## Table of density and maximum zone-centre phonon frequency without LO shift for crystals that contain selenium

This table holds the density and maximum zone-centre phonon frequency without LO shift that I calculated for 7 crystals that contain selenium. The calculations were done with PET-OMAD-S in UPET 0.3.1. The mean atomic mass is given by the formula and was not part of the calculations.

| crystal | structure | mean atomic mass (u) | density (g/cm³) | max. phonon at Γ, no LO shift (cm⁻¹) |
|---|---|---|---|---|
| Mg2Cd2SeS3 | Cmmm | 56 | 4.8 | 287.7 |
| KNbSe2 | P6_3/mmc | 72 | 5.4 | 300.4 |
| Cd5Te2Se2S | R3m | 101 | 5.6 | 270.1 |
| RbLuSe2 | R-3m | 105 | 6.0 | 166.0 |
| Sn3Te2Se | P-3m1 | 115 | 6.5 | 135.7 |
| Pb2SeS | P3m1 | 131 | 6.6 | 159.8 |
| Hg6Te3SeS2 | Pmmm | 144 | 9.9 | 180.4 |

On the whole, a higher maximum zone-centre phonon frequency without LO shift goes with a lower density in this table. This does not hold for Hg6Te3SeS2 and Sn3Te2Se. Although Hg6Te3SeS2 has the higher maximum zone-centre phonon frequency without LO shift (180.4 cm⁻¹ against 135.7 cm⁻¹), its density of 9.9 g/cm³ is higher than that of Sn3Te2Se, 6.5 g/cm³. The largest value of maximum zone-centre phonon frequency without LO shift in this set, 300.4 cm⁻¹, is that of KNbSe2. The smallest, 135.7 cm⁻¹, is that of Sn3Te2Se.

The results do not establish that all of these crystals can be made. Some of them are only known on paper.